### Sheets that contain tin: band gap and electron affinity

This table lists the band gap and electron affinity of 7 sheets that contain tin. All values were calculated with HSEsol in VASP. Before these calculations, all structures had been relaxed with rev-vdW-DF2.

| crystal | form | band gap (eV) | electron affinity (eV) |
|---|---|---|---|
| NiSnBr6 | 2 layers | 2.71 | 5.027 |
| GeSnSb4Te8 | single layer | 0.81 | 4.246 |
| SnSb2Te4 | 2 layers | 0.52 | 4.436 |
| ZrSnS4 | 2 layers | 0.97 | 6.223 |
| PtSnSe4 | 2 layers | 1.23 | 4.775 |
| SnSe | single layer | 1.35 | 3.342 |
| SnTe | single layer | 0.82 | 3.895 |

We see no clear connection between the electron affinity and the band gap of these crystals. The mean band gap is 0.72 eV among the 3 crystals that contain tellurium and 1.56 eV among the others. The band gap ranges from 0.52 eV for SnSb2Te4 to 2.71 eV for NiSnBr6.